Calculations with HSE06 in VASP supplied the band gaps shown here for 9 crystals of space group P3m1. Structures used here were relaxed beforehand with PBEsol. Only the formula is needed for the mean atomic mass, so it is not a result of the calculations.

```
crystal      band gap (eV)  mean atomic mass (u)
Sc3Al2InN6             2.8                 32.31
Al2GaPN2               0.0                 30.45
Si3Sn                  0.6                 50.74
CsRbZrF6               9.3                 47.07
Si9GePb2C12            2.6                 36.83
In3SbAsP               0.0                 95.35
AlIn5N6                1.1                 57.09
Al2BP3                 1.7                 26.28
Zn4SeS3                2.8                 54.58
```

Splitting the table, the 3 crystals that contain phosphorus average 0.6 eV in band gap, while the others average 3.2 eV. No clear relation between mean atomic mass and band gap appears in this table.